### Table of Poisson's ratio and mean nearest-neighbour distance for crystals of four elements

Here you'll find 9 crystals of four elements. For each, the Poisson's ratio and mean nearest-neighbour distance were calculated with rigid-ion Morse in LAMMPS.

| crystal | structure | Poisson's ratio | mean nearest-neighbour distance (Å) |
|---|---|---|---|
| Ba2GeSnO6 | P4/mmm | 0.2578 | 2.13 |
| Ca2ZrTiO6 | C2/m | 0.2876 | 2.05 |
| TiMn2SnO6 | R3 | 0.2731 | 2.00 |
| Mg2GeSnO6 | R3 | 0.2937 | 1.94 |
| Ti2SiSnO8 | Pmmm | 0.3016 | 1.90 |
| Si2GeSnO8 | C2/m | 0.2929 | 1.83 |
| SiGe2SnO8 | P2 | 0.2833 | 1.79 |
| Li4Si3GeO10 | P1 | 0.2719 | 1.68 |
| MgZnSi2O6 | C2/c | 0.2513 | 1.68 |

In this table, the mean nearest-neighbour distance and the Poisson's ratio don't seem to be related in any clear way.